**Crystals that contain potassium, calculated birefringence, refractive index and band gap**

This record gives calculated birefringence, refractive index and band gap for 6 crystals that contain potassium. The calculations were run in Quantum ESPRESSO 7.5 with PBEsol. Before these calculations, all structures were relaxed with PBE.

```
crystal  structure  birefringence, extraordinary less ordinary index  long-wavelength refractive index  band gap (eV)
RbKHgO2       I4mm                                              0.23                               1.7            2.0
KCl      rock salt                                              0.00                               1.5            4.9
KClO3          R3m                                             -0.12                               1.5            5.2
KNbO3          R3m                                             -0.12                               2.3            2.4
KIO3           R3m                                             -0.13                               1.9            2.5
KBrO3          R3m                                             -0.14                               1.7            3.8
```

A larger band gap mostly went together with a lower refractive index. The trend did not hold for KIO3 compared with RbKHgO2. Although KIO3 had the larger band gap (2.5 eV versus 2.0 eV), its refractive index (1.9) was higher than that of RbKHgO2 (1.7). In the series KClO3 5.2 eV, KBrO3 3.8 eV, KIO3 2.5 eV, where one element moved down a group, the band gap fell at each step. KClO3 came out with the largest band gap, 5.2 eV. At the other end, RbKHgO2 gave 2.0 eV.